# Crystals of space group P4/mmm: effective electron mass and minimum direct gap

We calculated the effective electron mass and minimum direct gap of 7 crystals of space group P4/mmm with PBE, using PySCF. The results are given in the table. The structures used here had been relaxed with PBEsol. The column for mean atomic mass is derived from the formula alone.

```json
[
  {"crystal": "Sc2AlInN4", "electron mass (mₑ)": 0.286, "minimum direct gap (eV)": 0.8, "mean atomic mass (u)": 36},
  {"crystal": "Sr2HfPbO6", "electron mass (mₑ)": 0.214, "minimum direct gap (eV)": 1.4, "mean atomic mass (u)": 66},
  {"crystal": "RbBr2F", "electron mass (mₑ)": 0.365, "minimum direct gap (eV)": 1.5, "mean atomic mass (u)": 66},
  {"crystal": "CsGeBrCl2", "electron mass (mₑ)": 0.077, "minimum direct gap (eV)": 0.4, "mean atomic mass (u)": 71},
  {"crystal": "Cs2SnPbCl6", "electron mass (mₑ)": 0.203, "minimum direct gap (eV)": 1.1, "mean atomic mass (u)": 80},
  {"crystal": "CsPbBrCl2", "electron mass (mₑ)": 0.190, "minimum direct gap (eV)": 1.4, "mean atomic mass (u)": 98},
  {"crystal": "RbPbI2Br", "electron mass (mₑ)": 0.128, "minimum direct gap (eV)": 1.0, "mean atomic mass (u)": 125}
]
```

The largest effective electron mass in the table is that of RbBr2F, 0.365 mₑ. The smallest is that of CsGeBrCl2, 0.077 mₑ. There is a tendency for the mean atomic mass to decrease as the effective electron mass increases. An exception is CsPbBrCl2. Its effective electron mass is larger than that of CsGeBrCl2 (0.190 mₑ against 0.077 mₑ), but its mean atomic mass is higher: 98 u against 71 u. Averaged over the 3 crystals that contain chlorine, the effective electron mass is 0.157 mₑ. The other crystals average 0.248 mₑ.